Computed band gaps for crystals of space group I4/mmm

Below are 18 crystals of space group I4/mmm with their band gaps. The values come from calculations with PBEsol, run in VASP 6.6.1. The crystal structures used here were relaxed beforehand with r2SCAN. The mean atomic mass is fixed by the formula. It is not an output of the calculations.

\begin{tabular}{lrr}
\hline
crystal & mean atomic mass (u) & band gap (eV) \\
\hline
SiO2 & 20.03 & 5.52 \\
Sr3Hf2O7 & 60.99 & 3.58 \\
Zr3HfO8 & 48.35 & 3.33 \\
Ba3Zr2O7 & 58.87 & 3.13 \\
Sr3Sn2O7 & 51.02 & 2.19 \\
Ba2SrSn4PbO12 & 61.82 & 1.04 \\
Ag4WO4 & 75.48 & 0.92 \\
Cs2PdI6 & 125.96 & 0.51 \\
Ba3Zr2S7 & 68.24 & 0.44 \\
Sc3Ga2N5 & 34.43 & 0.35 \\
W2MoN3 & 84.28 & 0.00 \\
YC2 & 37.64 & 0.00 \\
K2LaScNb4O12 & 41.28 & 0.00 \\
TiW2N3 & 76.26 & 0.00 \\
Zr3NbO8 & 41.21 & 0.00 \\
ZrW2N3 & 83.49 & 0.00 \\
HfW2N3 & 98.03 & 0.00 \\
HfGe3O8 & 43.70 & 0.00 \\
\hline
\end{tabular}

In this table, the mean atomic mass does not clearly track the band gap. Of these crystals, 10 contain oxygen. Their mean band gap is 1.97 eV, against 0.16 eV for the others.